# Computed values of electron affinity and minimum direct gap for films with (010) faces

The table lists the electron affinity and minimum direct gap of 12 films with (010) faces, as calculated with HSE06 in the unnamed code.

| crystal | crystal structure | film | electron affinity (eV) | minimum direct gap (eV) |
|---|---|---|---|---|
| Li2O(010) | Pnma | 7.7 Å | 0.938 | 3.9 |
| SrCa4O5(010) | C2/m | 6.8 Å | 1.104 | 3.3 |
| SrN6(010) | Fddd | 11.5 Å | 1.579 | 4.9 |
| SrZnO2(010) | Pnma | 8.3 Å | 2.051 | 3.0 |
| HfO2(010) | Pnma | 9.9 Å | 3.074 | 5.5 |
| SrS3(010) | Aea2 | 12.1 Å | 3.229 | 2.2 |
| MgSn2Pb2Se5(010) | Imm2 | 12.0 Å | 3.346 | 1.4 |
| Mg2CdSe3(010) | Cc | 6.3 Å | 3.360 | 3.2 |
| Zn4CdTeSe4(010) | Imm2 | 6.2 Å | 3.543 | 1.9 |
| MgHgS2(010) | Cm | 6.2 Å | 3.700 | 2.8 |
| Ag2SiSe3(010) | Cmc2_1 | 10.8 Å | 3.877 | 2.2 |
| Ag2SnTe2Se(010) | Cmc2_1 | 20.1 Å | 4.508 | 0.9 |

The minimum direct gap is mostly smaller where the electron affinity is larger. This tendency is not followed by HfO2(010) and SrCa4O5(010). Although HfO2(010) has the larger electron affinity (3.074 eV against 1.104 eV), its minimum direct gap is larger (5.5 eV against 3.3 eV). Averaged over the 4 crystals that contain oxygen, the electron affinity is 1.792 eV. For the other crystals the average is 3.393 eV.